This table collects calculated band gaps for 11 crystals that contain caesium, obtained with r2SCAN in the unnamed plane-wave code. The mean atomic mass is taken from the formula, so it is not an output of the calculations.

```
crystal           structure  mean atomic mass (u)  band gap (eV)
CsAu              CsCl type                   165            1.3
CsI               NiAs type                   130            4.4
CsPbBr3                Pnma                   116            3.3
Cs3Al            Cu3Au type                   106            0.0
CsPdSe3              I4/mmm                    95            0.0
CsTi                 P4/mmm                    90            0.0
CsPbCl3                Amm2                    89            2.7
Cs3Sc2Br9          P6_3/mmc                    86            3.4
Cs2Cl3                P-3m1                    74            0.0
CsC               CsCl type                    72            1.3
CsSrF3     cubic perovskite                    56            7.2
```

In this table, the band gap and the mean atomic mass show no clear relation.